We calculated the mean nearest-neighbour distances of 13 crystals of three elements at the SevenNet-l3i5+D3(BJ) level with SevenNet. The values are listed in the table below. We note that the mean atomic mass follows from the composition and was not computed.

| crystal | mean nearest-neighbour distance (Å) | mean atomic mass (u) |
|---|---|---|
| K2BrCl (R-3m) | 3.181 | 48.4 |
| AlInAs2 (Pmn2_1) | 2.498 | 72.9 |
| CuAgBr2 (P3m1) | 2.493 | 82.8 |
| Al3InAs4 (Cm) | 2.475 | 61.9 |
| GaAlAs2 (P-4m2) | 2.459 | 61.6 |
| Cd3Br4F2 (I4/mmm) | 2.436 | 77.2 |
| Cu3AsSe3 (R3c) | 2.418 | 71.8 |
| ScTaS6 (Pm) | 2.294 | 52.3 |
| BaTiO3 (Amm2) | 2.076 | 46.6 |
| Hf2Ti3O10 (R-3m) | 2.069 | 44.0 |
| MgSnO2 (Imma) | 2.063 | 43.8 |
| Ta2Zn4O9 (P-3c1) | 1.962 | 51.2 |
| ZrSi3O8 (Cmmm) | 1.821 | 25.3 |

On the whole, the mean nearest-neighbour distance tends to be larger where the mean atomic mass is higher. The trend does not hold for Cd3Br4F2 and K2BrCl. The mean atomic mass is higher for Cd3Br4F2 (77.2 u) than for K2BrCl (48.4 u), but the mean nearest-neighbour distance of Cd3Br4F2, 2.436 Å, is smaller than the 3.181 Å of K2BrCl. K2BrCl shows the largest mean nearest-neighbour distance of all entries, 3.181 Å. At the other end of the range lies ZrSi3O8, with 1.821 Å.